This section reports minimum direct gaps of 9 crystals of space group P3m1, computed with MS2 in GPAW 26.7.0. Structures were taken from a prior relaxation with PBEsol. The mean atomic mass is not a calculated quantity. It follows directly from the chemical formula.

| crystal | mean atomic mass (u) | minimum direct gap (eV) |
|---|---|---|
| SiGe3 | 61.49 | 0.42 |
| NaBiTeSe | 109.64 | 0.76 |
| Si3GeC4 | 25.62 | 3.62 |
| LuAlO3 | 49.99 | 2.89 |
| Ga6AsP5 | 54.01 | 1.76 |
| ScAlInN3 | 38.13 | 2.64 |
| Al2GaN3 | 27.62 | 3.23 |
| LuScO3 | 53.58 | 4.29 |
| YScAlN3 | 33.81 | 1.79 |

LuScO3 has the largest minimum direct gap in this set (4.29 eV). The smallest value is that of SiGe3 (0.42 eV). In general, the mean atomic mass is lower where the minimum direct gap is larger. The relation is a tendency, not a rule. LuScO3 and YScAlN3 do not follow this tendency. LuScO3 has the larger minimum direct gap (4.29 eV against 1.79 eV), but its mean atomic mass (53.58 u) is higher than that of YScAlN3 (33.81 u).